Films that contain gold: surface energy and density of states near the Fermi level

The table below lists the surface energy and density of states near the Fermi level of 7 films that contain gold, calculated with PBE in CP2K 2026.2.

```
crystal          crystal structure    film  surface energy (J/m²)  DOS within 0.2 eV of the Fermi level (states/eV per atom)
Ni2AuIr(110)                  Pmmm   8.7 Å                    1.6                                                      1.417
YAuPb(110)            half-Heusler   9.5 Å                    1.0                                                      0.481
NiAuSn2(11-20)               P-3m1   8.3 Å                    0.9                                                      0.726
CuAuSn2(11-20)               P-3m1   6.5 Å                    0.7                                                      0.590
CuAuSnBi(11-20)               P3m1   8.9 Å                    0.6                                                      0.452
AuPdSn8(010)                  C222  17.7 Å                    0.4                                                      0.460
InAuSn(001)                   C2/m  17.4 Å                    0.3                                                      0.427
```

The surface energy ranges from 0.3 J/m² for InAuSn(001) to 1.6 J/m² for Ni2AuIr(110). If the crystals are compared in pairs, the one with the higher density of states near the Fermi level usually also has the higher surface energy. NiAuSn2(11-20) and YAuPb(110) go against this tendency. The density of states near the Fermi level is higher for NiAuSn2(11-20) (0.726 states/eV per atom) than for YAuPb(110) (0.481 states/eV per atom), whereas the surface energy of NiAuSn2(11-20), 0.9 J/m², is lower than that of YAuPb(110), 1.0 J/m².